Calculated mean nearest-neighbour distance, ionisation energy, minimum direct gap and surface energy of films that contain oxygen

Here we compare 10 films that contain oxygen by their mean nearest-neighbour distance, ionisation energy, minimum direct gap and surface energy. The values are not measured but calculated, with LDA in Quantum ESPRESSO.

<table>
<tr><th>crystal</th><th>crystal structure</th><th>film</th><th>mean nearest-neighbour distance (Å)</th><th>ionisation energy (eV)</th><th>minimum direct gap (eV)</th><th>surface energy (J/m²)</th></tr>
<tr><td>CsKO(110)</td><td>half-Heusler</td><td>4.7 Å</td><td>2.5357</td><td>2.583</td><td>1.1</td><td>0.21</td></tr>
<tr><td>ZrSO(001)</td><td>P2_13</td><td>5.6 Å</td><td>2.1032</td><td>5.636</td><td>2.4</td><td>1.50</td></tr>
<tr><td>MgO(110)</td><td>rock salt</td><td>8.8 Å</td><td>2.0135</td><td>4.953</td><td>2.2</td><td>2.53</td></tr>
<tr><td>ZrO2(010)</td><td>P2_1/c</td><td>7.8 Å</td><td>2.0041</td><td>3.886</td><td>2.1</td><td>2.78</td></tr>
<tr><td>TaNO(001)</td><td>P2_1/c</td><td>10.1 Å</td><td>1.9593</td><td>7.199</td><td>1.8</td><td>2.17</td></tr>
<tr><td>Al2CO(11-20)</td><td>P-6m2</td><td>3.4 Å</td><td>1.8873</td><td>5.721</td><td>2.5</td><td>1.36</td></tr>
<tr><td>ScAlO3(11-20)</td><td>R3c</td><td>7.5 Å</td><td>1.8817</td><td>6.870</td><td>3.7</td><td>1.81</td></tr>
<tr><td>LiAsO3(11-20)</td><td>R-3</td><td>9.6 Å</td><td>1.8151</td><td>7.726</td><td>2.9</td><td>1.30</td></tr>
<tr><td>NbBO4(110)</td><td>I4_1/amd</td><td>8.7 Å</td><td>1.5551</td><td>8.174</td><td>2.8</td><td>1.81</td></tr>
<tr><td>KNO3(010)</td><td>Pnma</td><td>5.3 Å</td><td>1.5365</td><td>6.253</td><td>3.4</td><td>0.32</td></tr>
</table>

The largest mean nearest-neighbour distance in the table belongs to CsKO(110), at 2.5357 Å, and the smallest to KNO3(010), at 1.5365 Å. As a rule, though not always, the crystals whose minimum direct gap is larger are those whose mean nearest-neighbour distance is smaller. Not every pair fits, however. For ZrSO(001) and TaNO(001) the minimum direct gap is 2.4 eV and 1.8 eV, and the mean nearest-neighbour distance is 2.1032 Å and 1.9593 Å, so the larger minimum direct gap here goes with the larger mean nearest-neighbour distance.